The substitution energy and distance to the site's neighbours of 10 point defects in crystals that contain aluminium are listed in the table below. All values were calculated with r2SCAN in VASP.

```
crystal,crystal structure,defect,substitution energy (eV),mean distance to neighbours (Å)
ZrAl3,I4/mmm,"Ge-doped, cell of 32 atoms",0.3,2.9409
VAl3,I4/mmm,"Si-doped, cell of 36 atoms",0.4,2.7133
Al4CuIr,I422,"Ga-doped, cell of 24 atoms",0.4,2.9603
Al5Mo,P6_322,"W-doped, cell of 36 atoms",0.5,2.7719
Al6Sb3As2P,P3m1,"Si-doped, cell of 48 atoms",0.9,2.4205
TiAlCu2,Heusler,"Ta-doped, cell of 32 atoms",1.1,2.6230
TiAl6Mo,P4/mmm,"Hg-doped, cell of 32 atoms",1.3,2.8314
Sc5AlN6,C2/m,"In-doped, cell of 24 atoms",4.8,2.2843
Ti2AlN,P6_3/mmc,"Se-doped, cell of 32 atoms",5.1,2.3257
AlN,wurtzite,"Na-doped, cell of 48 atoms",7.5,2.1944
```

The distance to the site's neighbours is largest for Ga-doped Al4CuIr (2.9603 Å) and smallest for Na-doped AlN (2.1944 Å). An inverse relation between substitution energy and distance to the site's neighbours is seen: the crystals with a higher substitution energy mostly show a smaller distance to the site's neighbours. An exception to this tendency is provided by Hg-doped TiAl6Mo and Si-doped VAl3: Hg-doped TiAl6Mo has the higher substitution energy of the two (1.3 eV against 0.4 eV), yet its distance to the site's neighbours (2.8314 Å) is larger than that of Si-doped VAl3 (2.7133 Å). When the table is divided into the 3 crystals that contain nitrogen and the others, mean distances to the site's neighbours of 2.2681 Å and 2.7516 Å are found, respectively.

The defects are treated as neutral, and their energies refer to atoms exchanged with the pure elements.